**Lattice parameter a and density across crystals of space group Fm-3m**

This page collects the calculated lattice parameter a and density of 9 crystals of space group Fm-3m, obtained with revPBE in GPAW 26.7.0.

```
crystal,a (Å),density (g/cm³)
K2NaYF6,9.0548,2.721
Rb2KFeF6,9.1860,3.255
Rb2KCrF6,9.1128,3.300
Rb2KGaF6,9.1326,3.434
BaSrTi2O6,8.0292,5.347
Sr2TiPbO6,8.2618,6.199
TaNb3,6.6463,10.399
TaNi3,5.8913,11.598
TaW3,6.4403,18.213
```

The density ranges from 2.721 g/cm³ for K2NaYF6 to 18.213 g/cm³ for TaW3. On the whole, the density is lower where the lattice parameter a is larger. Rb2KGaF6 and K2NaYF6 are an exception. With 9.1326 Å against 9.0548 Å, Rb2KGaF6 has the larger lattice parameter a, yet its density of 3.434 g/cm³ is higher than the 2.721 g/cm³ of K2NaYF6. Crystals that contain tantalum (3 in the table) average 13.403 g/cm³ in density, the rest 4.043 g/cm³.

Volumes from revPBE tend to be slightly too large, which makes the densities slightly too low.